**A table of density, net spin moment per atom and mean nearest-neighbour distance for crystals that contain oxygen**

We start with 9 crystals that contain oxygen. Their density, net spin moment per atom and mean nearest-neighbour distance were calculated with r2SCAN in VASP, and the table shows the results. The mean atomic mass in the table is not a calculated result. It follows directly from the chemical formula.

```json
[
  {"crystal": "FeRuBi2O6 (C2/m)", "density (g/cm³)": 8.8, "net moment per atom (μB)": 0.601, "mean atomic mass (u)": 67.1, "mean nearest-neighbour distance (Å)": 2.029},
  {"crystal": "Ta2NiO6 (Cmmm)", "density (g/cm³)": 8.4, "net moment per atom (μB)": 0.222, "mean atomic mass (u)": 57.4, "mean nearest-neighbour distance (Å)": 1.952},
  {"crystal": "Sr2OsGeO6 (Fm-3m)", "density (g/cm³)": 7.5, "net moment per atom (μB)": 0.201, "mean atomic mass (u)": 53.4, "mean nearest-neighbour distance (Å)": 2.069},
  {"crystal": "NbVSn2O8 (Immm)", "density (g/cm³)": 6.0, "net moment per atom (μB)": 0.167, "mean atomic mass (u)": 42.4, "mean nearest-neighbour distance (Å)": 1.995},
  {"crystal": "SrCaRu2O6 (I-42m)", "density (g/cm³)": 6.0, "net moment per atom (μB)": 0.401, "mean atomic mass (u)": 42.6, "mean nearest-neighbour distance (Å)": 2.059},
  {"crystal": "VTeO4 (P2_1/c)", "density (g/cm³)": 5.3, "net moment per atom (μB)": 0.167, "mean atomic mass (u)": 40.4, "mean nearest-neighbour distance (Å)": 1.843},
  {"crystal": "MnFeH2O4 (Pmc2_1)", "density (g/cm³)": 4.4, "net moment per atom (μB)": 0.125, "mean atomic mass (u)": 22.1, "mean nearest-neighbour distance (Å)": 1.396},
  {"crystal": "TiVO4 (Cm)", "density (g/cm³)": 3.9, "net moment per atom (μB)": 0.167, "mean atomic mass (u)": 27.1, "mean nearest-neighbour distance (Å)": 1.820},
  {"crystal": "Na4FeO3 (Cc)", "density (g/cm³)": 2.8, "net moment per atom (μB)": 0.500, "mean atomic mass (u)": 24.5, "mean nearest-neighbour distance (Å)": 2.073}
]
```

As a rule, though not without exceptions, the crystals whose mean nearest-neighbour distance is larger also have a larger net spin moment per atom. Look at Sr2OsGeO6 and FeRuBi2O6 to see that the rule is not strict: Sr2OsGeO6 has a larger mean nearest-neighbour distance (2.069 Å against 2.029 Å), but a smaller net spin moment per atom (0.201 μB against 0.601 μB).